**Table of lattice parameter c and density of states near the Fermi level for crystals of space group P-62m that contain nickel**

Each row gives lattice parameter c and density of states near the Fermi level for one of 6 crystals of space group P-62m that contain nickel. The numbers were calculated with LDA, using VASP 6.6.1.

| crystal | c (Å) | DOS within 0.2 eV of the Fermi level (states/eV per atom) |
|---|---|---|
| TiGaNi | 3.076 | 0.60 |
| CeGaNi | 3.947 | 0.99 |
| LiGaNi | 2.558 | 0.41 |
| Zr6NiTe2 | 3.636 | 0.61 |
| CrNiAs | 3.605 | 0.94 |
| MnNiP | 3.372 | 0.76 |

Where the density of states near the Fermi level is higher, the lattice parameter c is usually larger too. CrNiAs and Zr6NiTe2 go against this tendency. CrNiAs has the higher density of states near the Fermi level (0.94 states/eV per atom against 0.61 states/eV per atom), but its lattice parameter c is smaller (3.605 Å against 3.636 Å). Of all entries, CeGaNi has the largest lattice parameter c, 3.947 Å. LiGaNi has the smallest one, 2.558 Å.